Calculations with PBE, performed in VASP, provide the band gap, volume per atom, effective hole mass and formation energy of 6 crystals of space group I4/m, which are shown in the table.

| crystal | band gap (eV) | volume per atom (Å³) | hole mass (mₑ) | formation energy (eV/atom) |
|---|---|---|---|---|
| Ca2NiWO6 | 0.72 | 11.797 | 0.7 | −2.30 |
| Sc4InN5 | 0.98 | 11.840 | 0.4 | −1.44 |
| ZrHfPb2O6 | 2.21 | 14.290 | 0.8 | −2.53 |
| YAl4N5 | 2.50 | 9.942 | 0.5 | −1.12 |
| Ca2TaBiO6 | 2.53 | 14.458 | 0.5 | −2.46 |
| Sr2TaBiO6 | 2.71 | 15.199 | 0.5 | −2.53 |

Crystals with a larger volume per atom tend to have a larger band gap as well, although the relation is not strict. Not every pair follows this rule. With 11.840 Å³ against 9.942 Å³, Sc4InN5 has a larger volume per atom than YAl4N5, but its band gap is smaller: 0.98 eV compared with 2.50 eV. In this set, Sr2TaBiO6 stands at the top in band gap, with 2.71 eV, and Ca2NiWO6 at the bottom, with 0.72 eV.

PBE usually gives volumes slightly larger than measured ones, and so densities that are slightly too low. A calculation of this kind does not reveal whether a crystal can be made. Some of the crystals considered here exist only on paper.